## Calculated shear modulus and mean nearest-neighbour distance for crystals of space group R-3

I calculated the shear modulus and mean nearest-neighbour distance of 16 crystals of space group R-3 with SevenNet-l3i5, using SevenNet, and collected the results in the following table.

| crystal | shear modulus (GPa) | mean nearest-neighbour distance (Å) |
|---|---|---|
| AlGaO3 | 105 | 1.8993 |
| Li2NbVO6 | 78 | 1.9319 |
| ZnIn2SnO6 | 51 | 2.1139 |
| VMnB2O6 | 56 | 1.5285 |
| LiNbS3 | 15 | 2.4190 |
| Na2TaNbO6 | 55 | 2.0862 |
| Sr2LaTaO6 | 46 | 2.1572 |
| CaSnBi2O6 | 41 | 2.1821 |
| Li2NbBiS6 | 12 | 2.4947 |
| Ga2InBiO6 | 52 | 2.0425 |
| Li2NbSbO6 | 87 | 2.0058 |
| Na2Ca6BiSbO12 | 42 | 2.1751 |
| W3SeO12 | 96 | 1.8762 |
| Na2Pb6BiSbO12 | 22 | 2.2100 |
| FeCo12Ir | 80 | 2.4665 |
| NiPt3As8 | 46 | 2.4448 |

The shear modulus ranged from 12 GPa for Li2NbBiS6 to 105 GPa for AlGaO3. When the crystals were compared, those with a larger mean nearest-neighbour distance mostly had a lower shear modulus. FeCo12Ir and Sr2LaTaO6 went against this. With 2.4665 Å, FeCo12Ir had a larger mean nearest-neighbour distance than Sr2LaTaO6, which had 2.1572 Å. Even so, the shear modulus of FeCo12Ir, 80 GPa, was higher than that of Sr2LaTaO6, 46 GPa. Another exception was Li2NbSbO6 compared with VMnB2O6. With 2.0058 Å, Li2NbSbO6 had the larger mean nearest-neighbour distance (against 1.5285 Å for VMnB2O6), yet we obtained a higher shear modulus for Li2NbSbO6, 87 GPa against 56 GPa. Averaged over the 5 crystals that contain bismuth, the shear modulus was 34 GPa. For the other crystals it was 65 GPa.